## Density, mean nearest-neighbour distance and formation energy of crystals that contain aluminium

The density, mean nearest-neighbour distance and formation energy of 8 crystals that contain aluminium were calculated with r2SCAN in the unnamed plane-wave code and are gathered in the table that follows. Unlike the other columns, the mean atomic mass comes from the formula alone and not from the calculations.

```
crystal      structure  density (g/cm³)  mean nearest-neighbour distance (Å)  mean atomic mass (u)  formation energy (eV/atom)
ScAlGa            Imma             4.49                                 2.79                    47                       -0.58
Sc2AlN3          P-3m1             4.25                                 2.16                    26                       -1.87
AlCuSO            P2/m             4.38                                 2.03                    35                       -1.32
ZnAlSbTe           R3m             4.89                                 2.64                    85                       -0.41
Al2GaTlBAs5        R3m             5.28                                 2.37                    71                       -0.16
AlWSe3S           Amm2             6.09                                 2.39                    80                       -0.48
Al5InSbN5         P3m1             4.41                                 1.98                    37                       -0.99
AlGa3Sb3As          Cm             5.12                                 2.56                    85                       -0.28
```

As a rule, though with exceptions, a crystal whose mean atomic mass is higher also has a larger mean nearest-neighbour distance. Compare AlWSe3S with ScAlGa. The former has the higher mean atomic mass, 80 u against 47 u, but its mean nearest-neighbour distance is smaller, 2.39 Å against 2.79 Å. Of the crystals in the table, ScAlGa has the largest mean nearest-neighbour distance, at 2.79 Å, and Al5InSbN5 has the smallest, at 1.98 Å. The calculations leave open whether all of these crystals can be prepared, and some of them exist only as computed structures.